Computed density, volume per atom and formation energy for crystals of space group P-43m

Runs in SevenNet 0.13.0 with SevenNet-0 gave the density, volume per atom and formation energy of the 15 crystals of space group P-43m listed in the table. The mean atomic mass in the table was not calculated in these runs. It follows from the formula.

```
crystal     density (g/cm³)  volume per atom (Å³)  formation energy (eV/atom)  mean atomic mass (u)
GePb4C3                8.63                22.549                       1.375                117.18
InAu4Pd7              11.31                20.161                       0.191                137.30
Cd3Sb2P4               4.82                26.968                       0.186                 78.29
MnAgPtPb              12.32                19.047                       0.070                141.27
Cd3Cu3P4               5.70                18.995                       0.045                 65.18
In4AsP3                4.82                26.991                      -0.217                 78.39
Mg3Cu3P4               3.65                17.627                      -0.271                 38.74
Ga3InAs4               5.14                25.164                      -0.307                 77.96
BeCu3S4                4.01                16.961                      -0.398                 40.99
NaLiZn3Te4             4.77                28.479                      -0.579                 81.83
Y4ZnN4O                5.55                14.745                      -1.092                 49.30
Na3CaLuSe4             3.59                30.853                      -1.238                 66.66
Y4ZnAs4O               5.39                22.680                      -1.500                 73.67
Y4ZnP4O                4.50                20.712                      -1.535                 56.09
Ti4HF7                 4.18                10.775                      -2.348                 27.12
```

Crystals with a higher formation energy mostly had a higher mean atomic mass as well. Mg3Cu3P4 and Y4ZnAs4O were one exception. Although Mg3Cu3P4 had the higher formation energy (-0.271 eV/atom, against -1.500 eV/atom for Y4ZnAs4O), its mean atomic mass of 38.74 u was lower than the 73.67 u of Y4ZnAs4O. Of the crystals in the table, GePb4C3 had the highest formation energy (1.375 eV/atom) and Ti4HF7 the lowest formation energy (-2.348 eV/atom).